## Refractive index and minimum direct gap of crystals that contain aluminium

I used the unnamed code with r2SCAN to calculate the refractive index and minimum direct gap of 10 crystals that contain aluminium, and the table lists the results. Before these calculations, I relaxed the crystal structures with PBE.

```
crystal,structure,long-wavelength refractive index,minimum direct gap (eV)
AlBN2,P3m1,2.134,5.0
GaAlN2,Cm,2.200,3.2
GaAlN2,P3m1,2.202,2.9
AlGa2N3,P6_3mc,2.251,2.8
ScAlN2,P3m1,2.305,3.3
AlGa5N6,P3m1,2.306,2.4
YAlN2,C2/m,2.332,2.4
InAlN2,Cm,2.374,1.5
Sc3AlGa2N6,Cm,2.418,2.9
ScAlIn2N4,Cm,2.463,1.5
```

Crystals with a larger minimum direct gap mostly have a lower refractive index. Sc3AlGa2N6 does not fit this tendency: its minimum direct gap is larger than that of AlGa5N6 (2.9 eV against 2.4 eV), yet its refractive index is higher (2.418 against 2.306).